Using the unnamed code and HISS, we calculated the change in volume per atom, density of states near the Fermi level and distance to the site's neighbours for 6 phosphorus-doped crystals, and the table shows the results.

```
crystal	crystal structure	defect	change in volume (%)	DOS within 0.4 eV of the Fermi level (states/eV per atom)	mean distance to neighbours (Å)
YC2	I4/mmm	P-doped, cell of 24 atoms	3.302	0.20	1.69
Si6GeC	R3m	P-doped, cell of 32 atoms	-0.169	0.09	2.07
Ti5Se4	I4/m	P-doped, cell of 27 atoms	-0.218	0.47	2.49
Sc2C	CdI2 type	P-doped, cell of 27 atoms	3.142	0.55	2.50
Zr5Te4	I4/m	P-doped, cell of 27 atoms	-0.889	0.54	2.69
InAs	rock salt	P-doped, cell of 32 atoms	-0.644	0.44	2.75
```

- No crystal in the table exceeds the distance to the site's neighbours of P-doped InAs, at 2.75 Å, and none falls below that of P-doped YC2, at 1.69 Å.
- The distance to the site's neighbours generally moves against the change in volume per atom. Crystals with a larger change in volume per atom mostly show a smaller distance to the site's neighbours, even if not all of them do.
- Compare P-doped Sc2C with P-doped Si6GeC. P-doped Sc2C has a larger change in volume per atom, 3.142 % against -0.169 %, and still its distance to the site's neighbours, at 2.50 Å, is larger than that of P-doped Si6GeC, at 2.07 Å.
- The 3 crystals that contain carbon have a mean distance to the site's neighbours of 2.09 Å, compared with 2.64 Å for the rest.